**Crystals that contain zinc: volume per atom and Young's modulus**

This table contains 17 crystals that contain zinc and their volume per atom and Young's modulus, each calculated with PET-MAD-S 1.6 in UPET.

<table>
<tr><th>crystal</th><th>structure</th><th>volume per atom (Å³)</th><th>Young's modulus (GPa)</th></tr>
<tr><td>Zn6TeSe3S2</td><td>Pm</td><td>22.6</td><td>77.69</td></tr>
<tr><td>ZnSiN2</td><td>R-3m</td><td>8.5</td><td>301.79</td></tr>
<tr><td>Zn4TeS3</td><td>Amm2</td><td>21.7</td><td>79.11</td></tr>
<tr><td>Zn10TeSe8S</td><td>Cm</td><td>22.9</td><td>76.48</td></tr>
<tr><td>ZnS</td><td>zinc blende</td><td>19.6</td><td>88.45</td></tr>
<tr><td>ZnAl4Pd</td><td>R-3m</td><td>17.3</td><td>130.88</td></tr>
<tr><td>Ti3Zn2W</td><td>P4/mmm</td><td>15.6</td><td>121.49</td></tr>
<tr><td>ZnCu2SnSe2S2</td><td>C2</td><td>21.5</td><td>71.75</td></tr>
<tr><td>Mg5Zn3Se4S4</td><td>Cm</td><td>23.2</td><td>60.20</td></tr>
<tr><td>Y2ScZn8In</td><td>Pmm2</td><td>18.5</td><td>98.95</td></tr>
<tr><td>Rb2CaZnF6</td><td>P4/mmm</td><td>15.8</td><td>81.10</td></tr>
<tr><td>ZnSiN2</td><td>R3m</td><td>10.4</td><td>250.70</td></tr>
<tr><td>Ba3ZnP2S</td><td>P4/mmm</td><td>33.4</td><td>43.09</td></tr>
<tr><td>ZnHg4S5</td><td>R3m</td><td>24.7</td><td>42.50</td></tr>
<tr><td>Ca2ZnBi2</td><td>Ibam</td><td>29.9</td><td>48.70</td></tr>
<tr><td>Zn4SiGeSn2N8</td><td>P1</td><td>12.1</td><td>223.03</td></tr>
<tr><td>ZnSiN2</td><td>P2_1/c</td><td>10.8</td><td>236.92</td></tr>
</table>

The largest volume per atom in the table belongs to Ba3ZnP2S, at 33.4 Å³. The smallest volume per atom belongs to ZnSiN2 (R-3m), at 8.5 Å³. As a rule, though with exceptions, the crystals with a higher Young's modulus have a smaller volume per atom. The tendency does not hold for Zn6TeSe3S2 and ZnCu2SnSe2S2. The Young's modulus of Zn6TeSe3S2 is higher, 77.69 GPa against 71.75 GPa, but its volume per atom, 22.6 Å³, is larger than that of ZnCu2SnSe2S2, 21.5 Å³.